Crystals that contain yttrium: maximum zone-centre phonon frequency without LO shift and longitudinal speed of sound

Each of the 14 crystals that contain yttrium below appears with its maximum zone-centre phonon frequency without LO shift and longitudinal speed of sound, computed with r2SCAN in GPAW 26.7.0.

```
crystal               max. phonon at Γ, no LO shift (cm⁻¹)  longitudinal speed of sound (km/s)
YAg (CsCl type)                                      121.4                                 4.1
YCd (CsCl type)                                      128.0                                 4.0
YSn3 (Cu3Au type)                                    146.5                                 3.5
YZn (CsCl type)                                      148.9                                 4.6
YPdBi (half-Heusler)                                 159.6                                 4.0
YPtBi (half-Heusler)                                 162.0                                 3.8
YIn3 (Cu3Au type)                                    166.5                                 3.7
YPd3 (Cu3Au type)                                    183.6                                 4.7
YGa3 (Cu3Au type)                                    212.3                                 4.5
Y4As2Se3 (P-6m2)                                     242.8                                 4.4
YS (rock salt)                                       291.2                                 5.9
Y4As2S3 (P-6m2)                                      376.0                                 5.1
YAl2 (cubic Laves)                                   393.2                                 6.7
YB6 (Pm-3m)                                         1349.7                                 9.0
```

Of all entries, YB6 has the highest maximum zone-centre phonon frequency without LO shift (1349.7 cm⁻¹) and YAg the lowest (121.4 cm⁻¹). Where the maximum zone-centre phonon frequency without LO shift is higher, the longitudinal speed of sound is in most cases higher too. Compared with YAg, YIn3 has the higher maximum zone-centre phonon frequency without LO shift (166.5 cm⁻¹ against 121.4 cm⁻¹), but its longitudinal speed of sound, 3.7 km/s, is lower than the 4.1 km/s of YAg.